For 12 gold-doped crystals I give here the density of states near the Fermi level, distance to the site's neighbours and change in volume per atom. The values come from my own calculations with PBEsol, run in the unnamed code.

\begin{tabular}{lrrrrr}
\hline
crystal & crystal structure & defect & DOS within 0.4 eV of the Fermi level (states/eV per atom) & mean distance to neighbours (Å) & change in volume (\%) \\
\hline
Pt2Si & P31m & Au-doped, cell of 27 atoms & 0.14 & 2.813 & 0.59 \\
AlPt & P2\_13 & Au-doped, cell of 64 atoms & 0.16 & 2.663 & 0.26 \\
Pd2Si & Pnma & Au-doped, cell of 24 atoms & 0.17 & 2.487 & 1.03 \\
In2Ag & I4/mcm & Au-doped, cell of 24 atoms & 0.38 & 2.906 & -0.09 \\
HgPt5P & P4/mmm & Au-doped, cell of 28 atoms & 0.42 & 2.877 & 0.44 \\
InPd3 & I4/mmm & Au-doped, cell of 32 atoms & 0.51 & 2.834 & 0.52 \\
TiPd3 & P6\_3/mmc & Au-doped, cell of 48 atoms & 0.54 & 2.764 & 0.40 \\
VIr3 & I4/mmm & Au-doped, cell of 32 atoms & 0.78 & 2.745 & 0.71 \\
CaPd5 & P6/mmm & Au-doped, cell of 36 atoms & 0.81 & 2.686 & 0.51 \\
Fe2Co3Ni3 & Pmmm & Au-doped, cell of 32 atoms & 0.86 & 2.555 & 2.11 \\
Ni4W & I4/m & Au-doped, cell of 30 atoms & 0.97 & 2.599 & 2.06 \\
Co3Rh & Cu3Au type & Au-doped, cell of 32 atoms & 1.34 & 2.564 & 0.84 \\
\hline
\end{tabular}

Where one crystal has a larger distance to the site's neighbours than another, its change in volume per atom is usually smaller. Compare Au-doped Pt2Si and Au-doped AlPt. Although the distance to the site's neighbours of Au-doped Pt2Si (2.813 Å) is larger than that of Au-doped AlPt (2.663 Å), the change in volume per atom of Au-doped Pt2Si (0.59 %) is larger than that of Au-doped AlPt (0.26 %).

Of the crystals listed, Au-doped In2Ag has the largest distance to the site's neighbours, 2.906 Å, and Au-doped Pd2Si the smallest, 2.487 Å. Au-doped Fe2Co3Ni3 and Au-doped Co3Rh have nearly the same distance to the site's neighbours, 2.555 Å and 2.564 Å, but clearly different changes in volume per atom: 2.11 % and 0.84 %.